Computed values of Young's modulus, volume per atom, elastic constant C11 and maximum zone-centre phonon frequency without LO shift for crystals of space group P4/mmm

This table records the Young's modulus, volume per atom, elastic constant C11 and maximum zone-centre phonon frequency without LO shift calculated for 11 crystals of space group P4/mmm. LAMMPS was used with EAM throughout.

```
crystal	Young's modulus (GPa)	volume per atom (Å³)	C11 (GPa)	max. phonon at Γ, no LO shift (cm⁻¹)
Co2NiCu	181.64	11.2	217.8	309.8
Fe4CoNi5	153.99	11.3	267.2	305.3
Fe4CoNi2Pt	123.11	11.5	173.8	294.5
Co3PdPt2	180.02	13.0	326.6	251.0
NiPd	134.06	13.1	227.1	253.9
Fe2CoPd5	161.24	13.7	288.7	240.3
FePd3	147.90	14.0	280.6	238.7
FePd6Pt	164.09	14.3	251.4	222.4
FeAgPd6	133.57	14.6	221.4	219.8
CoMo3	253.92	14.9	329.2	278.9
AuPd	105.69	15.8	240.9	166.8
```

Crystals with a larger volume per atom mostly had a lower maximum zone-centre phonon frequency without LO shift. One counterexample was CoMo3, whose volume per atom of 14.9 Å³ was larger than that of Fe2CoPd5, at 13.7 Å³. Its maximum zone-centre phonon frequency without LO shift, 278.9 cm⁻¹, was nevertheless higher than the 240.3 cm⁻¹ found for Fe2CoPd5. A mean volume per atom of 11.8 Å³ was found for the 4 crystals that contain nickel, compared with 14.3 Å³ for the remaining ones.